For each of 7 crystals of the WC type, the following table gives the density and lattice parameter c as calculated with PET-OMAD-S in UPET.

| crystal | density (g/cm³) | c (Å) |
|---|---|---|
| TaS | 11.784 | 3.302 |
| TiSn | 4.944 | 2.888 |
| InP | 5.741 | 3.423 |
| GaP | 4.889 | 3.156 |
| BP | 3.356 | 2.682 |
| AlP | 2.913 | 3.081 |
| GaN | 6.994 | 2.669 |

With 11.784 g/cm³, TaS shows the highest density in the table, while the lowest density, 2.913 g/cm³, belongs to AlP. Here the lattice parameter c and the density appear to be largely unrelated. Along the series BP 3.356 g/cm³, AlP 2.913 g/cm³, GaP 4.889 g/cm³, InP 5.741 g/cm³, where one element moves down its group, the density does not change in one direction throughout.